Densities of crystals that contain carbon

For 11 crystals that contain carbon, the densities were calculated with PBEsol. The calculations were done in the unnamed code. The table shows the results. Unlike the other values, the mean atomic mass is not a result of the calculations. It is taken from the formula.

| crystal | structure | density (g/cm³) | mean atomic mass (u) |
|---|---|---|---|
| Zr2Al3C4 | P6_3/mmc | 4.85 | 34.60 |
| Si3Ge4SnC8 | Fmm2 | 5.22 | 36.85 |
| SiSnC2 | Cm | 5.53 | 42.70 |
| K4HfCS6 | Imm2 | 2.65 | 44.94 |
| TaVMoC3 | P3m1 | 10.10 | 60.65 |
| V2Ge2SnC | I-4m2 | 6.00 | 62.98 |
| Nb2SeC | Imm2 | 8.08 | 69.20 |
| HfTa2Nb2C5 | Imm2 | 11.66 | 78.63 |
| TiAl2W3C2 | P-3m1 | 10.74 | 84.67 |
| ZrTa6C7 | Immm | 13.41 | 90.07 |
| Ta5Nb3C2N2 | Pm | 12.67 | 102.96 |

The table spans values of the density from 2.65 g/cm³ to 13.41 g/cm³. The top value is found for ZrTa6C7. The bottom value is found for K4HfCS6. When the mean atomic mass is higher, the density is usually higher too.

The trend does not hold for K4HfCS6 and Si3Ge4SnC8. K4HfCS6 has a mean atomic mass of 44.94 u, while Si3Ge4SnC8 has 36.85 u. However, K4HfCS6 has a density of 2.65 g/cm³, which is lower than the 5.22 g/cm³ of Si3Ge4SnC8. Heavier atoms would make K4HfCS6 denser. Its atoms, however, take up more room than those of Si3Ge4SnC8. The volumes per atom are 28.108 Å³ and 11.711 Å³. Because density is mean atomic mass divided by volume per atom, K4HfCS6 ends up less dense.